For 12 films that contain antimony, the density of states near the Fermi level, surface energy and band gap given here were obtained from PBEsol calculations carried out with VASP.

| crystal | crystal structure | film | DOS within 0.2 eV of the Fermi level (states/eV per atom) | surface energy (J/m²) | band gap (eV) |
|---|---|---|---|---|---|
| Pt2Bi3Sb(0001) | R-3 | 7.9 Å | 0.49 | 0.631 | 0.00 |
| CaSb2(100) | Cmcm | 6.8 Å | 0.52 | 0.792 | 0.00 |
| GaBSbN(11-20) | R3m | 5.2 Å | 0.23 | 0.619 | 0.00 |
| LaSb2(110) | Cmce | 8.9 Å | 0.71 | 0.943 | 0.00 |
| BaPtSb(11-20) | P-6m2 | 6.8 Å | 0.95 | 0.865 | 0.00 |
| PrSbTe(100) | P4/nmm | 4.3 Å | 2.21 | 0.647 | 0.00 |
| TaMo2SbN2(110) | P4mm | 4.4 Å | 0.73 | 1.060 | 0.00 |
| CuAuSb2(10-10) | P-3m1 | 3.7 Å | 0.25 | 0.411 | 0.00 |
| LiMgSb(110) | half-Heusler | 20.1 Å | 0.15 | 0.408 | 0.00 |
| TiSb2(101) | I4/mcm | 10.8 Å | 0.63 | 1.095 | 0.00 |
| Y2AlRe2Sb(010) | Amm2 | 4.2 Å | 0.83 | 1.664 | 0.00 |
| Co2SbAs(010) | Cm | 11.0 Å | 0.73 | 1.377 | 0.00 |

The surface energy is highest for Y2AlRe2Sb(010), at 1.664 J/m², and lowest for LiMgSb(110), at 0.408 J/m². The density of states near the Fermi level and the surface energy tend to rise together: where the density of states near the Fermi level is higher, the surface energy is mostly higher too. The tendency does not hold for every pair. PrSbTe(100) has the higher density of states near the Fermi level (2.21 states/eV per atom against 0.63 states/eV per atom for TiSb2(101)), yet its surface energy of 0.647 J/m² is lower than that of TiSb2(101), at 1.095 J/m². The comparison of BaPtSb(11-20) with Co2SbAs(010) yields an exception too, because the density of states near the Fermi level of BaPtSb(11-20) is higher (0.95 states/eV per atom against 0.73 states/eV per atom) and yet its surface energy is lower, 0.865 J/m² as opposed to 1.377 J/m² for Co2SbAs(010).